Below we give the band gaps for 12 crystals that contain chlorine, as calculated with HSE06@PBE in GPAW. The crystal structures come from a prior relaxation with PBEsol. We derive the mean atomic mass from each formula, independently of the calculations.

```
crystal       structure  band gap (eV)  mean atomic mass (u)
Cs5RbCl6          P-3m1           6.31                    80
Ba2IClF2           P4mm           5.49                    79
Cs2Ge2Br3Cl3      P-4m2           0.98                    76
LaBrCl2              Pm           6.12                    72
RbAuCl4          P2_1/c           2.81                    71
Cs2NaYCl6         Fm-3m           6.74                    59
CsKClF           P4/mmm           6.13                    57
LaYCl6              P-6           6.41                    55
CsNa3Cl4          Pm-3m           4.89                    43
CaCl2          fluorite           6.41                    37
KNa3Cl4           Pm-3m           6.18                    31
Na2HCl             R-3m           5.10                    21
```

Of all entries, Cs2NaYCl6 shows the largest band gap, at 6.74 eV, while Cs2Ge2Br3Cl3 shows the smallest band gap, at 0.98 eV. No systematic connection between mean atomic mass and band gap appears in these data. Although the mean atomic mass of LaBrCl2 (72 u) is close to that of RbAuCl4 (71 u), their band gap differs clearly, at 6.12 eV and 2.81 eV.